We calculated the band gaps of 10 crystals of space group P-43m that contain oxygen with HSE06@PBE, using GPAW, and collect the results in the table below. The structures entering the calculations were taken from an earlier relaxation with PBE. The column for the mean atomic mass contains values derived from the chemical formulae, not from the calculations.

```
crystal,band gap (eV),mean atomic mass (u)
Hf3GeO8,6.219,61.34
NaLi7O4,6.051,11.30
Hf3SnO8,5.501,65.18
KLi7O4,5.451,12.64
Mg3ZnO4,4.308,25.29
Li7AgO4,3.950,18.37
MgZn3O4,2.981,35.56
Zn4S3O,2.170,46.71
MgCd3O4,1.716,53.19
Zn4Se3O,1.194,64.30
```

The mean atomic mass and the band gap vary largely independently of one another in the present data.